Table: change in volume per atom, maximum gap near the Fermi level and distance to the site's neighbours of point defects in crystals that contain aluminium

Here you find 7 point defects in crystals that contain aluminium, each with its change in volume per atom, maximum gap near the Fermi level and distance to the site's neighbours. These numbers come from PBE calculations run in GPAW.

```
crystal,crystal structure,defect,change in volume (%),max. gap near the Fermi level (eV),mean distance to neighbours (Å)
Al2In2AsP3,R3m,"Sn-doped, cell of 32 atoms",2.17,0.7,2.64
Al5As4P,Imm2,"Sn-doped, cell of 30 atoms",1.90,0.8,2.63
Al2Ga3As5,Imm2,"Hg-doped, cell of 30 atoms",1.27,0.5,2.64
AlGaS3,C2/m,16.7% Ge,0.84,0.9,2.39
AlInAsP,P3m1,"Ge-doped, cell of 36 atoms",0.53,0.6,2.51
AlGa2P3,P3m1,12.5% Si,-0.77,1.3,2.31
AlInP2,R3m,"Zn-doped, cell of 28 atoms",-1.97,1.3,2.38
```

- AlGaS3 with 16.7% Ge and Zn-doped AlInP2 have nearly the same distance to the site's neighbours (2.39 Å and 2.38 Å), but clearly different values of the change in volume per atom: 0.84 % and −1.97 %.
- Crystals with a larger distance to the site's neighbours mostly have a larger change in volume per atom as well.
- Hg-doped Al2Ga3As5 and Sn-doped Al5As4P go against this tendency. With a distance to the site's neighbours of 2.64 Å, Hg-doped Al2Ga3As5 is above Sn-doped Al5As4P (2.63 Å), while the change in volume per atom of Hg-doped Al2Ga3As5, 1.27 %, is smaller than that of Sn-doped Al5As4P, 1.90 %.